### Crystals of space group Pnma: formation energy, volume per atom, band gap on the k-point mesh and net spin moment per atom outside the frozen 4f shells

This table lists the formation energy, volume per atom, band gap on the k-point mesh and net spin moment per atom outside the frozen 4f shells of 7 crystals of space group Pnma, which I calculated with PBE+U in VASP 6.6.1. Zero stands for any gap under 0.1 eV.

| crystal | formation energy (eV/atom) | volume per atom (Å³) | gap on the k-point mesh (eV) | net moment per atom, without frozen 4f (μB) |
|---|---|---|---|---|
| EuEr2S4 | −2.41 | 24.1 | 1.29 | 1.0 |
| Gd2ErNi | −0.21 | 26.5 | 0.00 | 3.8 |
| NdVO3 | −3.23 | 12.3 | 1.87 | 0.0 |
| TbCrO3 | −3.22 | 11.4 | 3.12 | 0.0 |
| PrNiO3 | −2.43 | 11.7 | 0.00 | 0.2 |
| GdDyAl | −0.27 | 26.9 | 0.00 | 2.5 |
| EuHo2S4 | −2.41 | 24.3 | 1.29 | 1.0 |

I find the highest formation energy for Gd2ErNi (−0.21 eV/atom) and the lowest formation energy for NdVO3 (−3.23 eV/atom). Crystals with a higher formation energy mostly have a larger net spin moment per atom outside the frozen 4f shells as well. For the 3 crystals that contain oxygen, the formation energy averages −2.96 eV/atom, against −1.33 eV/atom for the remaining ones.